Here are 10 crystals of space group P-43m that contain indium together with their lattice parameter a and density. These values are calculated, not measured: the method is PBE, and the program is VASP 6.6.1. Note the difference in kind here: the mean atomic mass comes from the formula alone, not from the calculations.

| crystal | a (Å) | mean atomic mass (u) | density (g/cm³) |
|---|---|---|---|
| Cs4In | 7.874 | 129.3 | 2.199 |
| ScIn4 | 5.420 | 100.8 | 5.241 |
| AlIn3As4 | 6.063 | 83.9 | 4.984 |
| In3BAs4 | 5.845 | 81.9 | 5.447 |
| In3SbO4 | 6.396 | 66.3 | 3.366 |
| In3AgO4 | 5.418 | 64.5 | 5.391 |
| Al3InAs4 | 5.839 | 61.9 | 4.133 |
| Ga3InP4 | 5.622 | 56.0 | 4.188 |
| InB3As4 | 5.193 | 55.9 | 5.298 |
| InCdS3O4 | 5.383 | 43.0 | 4.125 |

If we sort by lattice parameter a, Cs4In comes out on top with 7.874 Å and InB3As4 ends up last with 5.193 Å. Now compare lattice parameter a with mean atomic mass. On the whole, the crystals with a larger lattice parameter a are also the ones whose mean atomic mass is higher. An exception appears with In3SbO4 and ScIn4. Although In3SbO4 has the larger lattice parameter a (6.396 Å against 5.420 Å), its mean atomic mass of 66.3 u is lower than the 100.8 u of ScIn4. With PBE, calculated volumes are usually slightly larger than measured ones, so the densities come out slightly low.